**Table of density of states near the Fermi level and formation energy for crystals that contain germanium**

This page collects the density of states near the Fermi level and formation energy of 10 crystals that contain germanium, as calculated with PBE in CP2K. The mean atomic mass is not a calculated result. It follows directly from the chemical formula.

<table>
<tr><th>crystal</th><th>DOS within 0.2 eV of the Fermi level (states/eV per atom)</th><th>formation energy (eV/atom)</th><th>mean atomic mass (u)</th></tr>
<tr><td>NbSi2Ge2C (Imm2)</td><td>0.39</td><td>0.267</td><td>51</td></tr>
<tr><td>BaTiGe (P4/nmm)</td><td>1.41</td><td>-0.431</td><td>86</td></tr>
<tr><td>CdGeN2 (R3m)</td><td>0.14</td><td>0.365</td><td>53</td></tr>
<tr><td>AuIrGe2 (Pmn2_1)</td><td>0.34</td><td>-0.065</td><td>134</td></tr>
<tr><td>Ge2Pb5C3 (R3m)</td><td>0.25</td><td>1.046</td><td>122</td></tr>
<tr><td>TiTa2Si4Ge2 (C222)</td><td>0.25</td><td>-0.428</td><td>74</td></tr>
<tr><td>GeSn (R-3m)</td><td>0.19</td><td>0.111</td><td>96</td></tr>
<tr><td>TiPtGe2 (Pmc2_1)</td><td>0.59</td><td>-0.441</td><td>97</td></tr>
<tr><td>LuNi2Ge2 (I4/mmm)</td><td>0.65</td><td>-0.587</td><td>88</td></tr>
<tr><td>Si2Ge2Sn (R3m)</td><td>0.05</td><td>0.096</td><td>64</td></tr>
</table>

The formation energy and the density of states near the Fermi level run roughly against each other in this table, in that a higher formation energy usually comes with a lower density of states near the Fermi level. One exception is Ge2Pb5C3 against Si2Ge2Sn: Ge2Pb5C3 has the higher formation energy (1.046 eV/atom against 0.096 eV/atom), yet its density of states near the Fermi level is higher, at 0.25 states/eV per atom compared with 0.05 states/eV per atom. Of the crystals in the table, 3 contain titanium. Their mean density of states near the Fermi level is 0.75 states/eV per atom, while that of the others is 0.29 states/eV per atom. The density of states near the Fermi level is highest for BaTiGe and lowest for Si2Ge2Sn, at 1.41 states/eV per atom and 0.05 states/eV per atom respectively. The formation energy of BaTiGe and of TiTa2Si4Ge2 is nearly identical, at -0.431 eV/atom and -0.428 eV/atom, yet the density of states near the Fermi level is 1.41 states/eV per atom for BaTiGe and 0.25 states/eV per atom for TiTa2Si4Ge2.